Maximum shift of a host atom, maximum gap near the Fermi level, maximum atomic spin moment and outward shift of the neighbours for point defects in crystals that contain oxygen

Calculations with r2SCAN in VASP gave the maximum shift of a host atom, maximum gap near the Fermi level, maximum atomic spin moment and outward shift of the neighbours shown here. The set covers 7 point defects in crystals that contain oxygen.

```
crystal,crystal structure,defect,max. shift of a host atom (Å),max. gap near the Fermi level (eV),max. spin moment of an atom (μB),mean outward shift of neighbours (Å)
K2PO3F,Pnma,"K vacancy (8-fold site), cell of 27 atoms",0.18,5.390,0.1,0.1
YClO,P4/nmm,"Cl vacancy, cell of 23 atoms",0.16,3.564,0.1,0.0
Ba3MgNb2O9,P-3m1,"Ba vacancy (site 1 of 2), cell of 29 atoms",0.07,2.778,0.4,0.0
ZnAlGaO4,Imma,"Al vacancy, cell of 27 atoms",0.25,2.696,0.4,0.2
Ga2O3,Ia-3,"Ga vacancy (site 1 of 2), cell of 39 atoms",0.20,2.308,0.6,0.1
MgMnO2,C2/m,"Mn-on-Mg antisite, cell of 32 atoms",0.06,2.071,4.5,0.1
HfTiAl4O10,Amm2,"Al vacancy (site 1 of 2), cell of 47 atoms",0.28,2.006,0.6,0.2
```

A larger maximum atomic spin moment usually goes with a smaller maximum gap near the Fermi level in this table. Compare the Mn-on-Mg antisite in MgMnO2 and the Al vacancy in HfTiAl4O10. The Mn-on-Mg antisite in MgMnO2 has the larger maximum atomic spin moment, 4.5 μB against 0.6 μB. Its maximum gap near the Fermi level, 2.071 eV, is still larger than the 2.006 eV of the Al vacancy in HfTiAl4O10.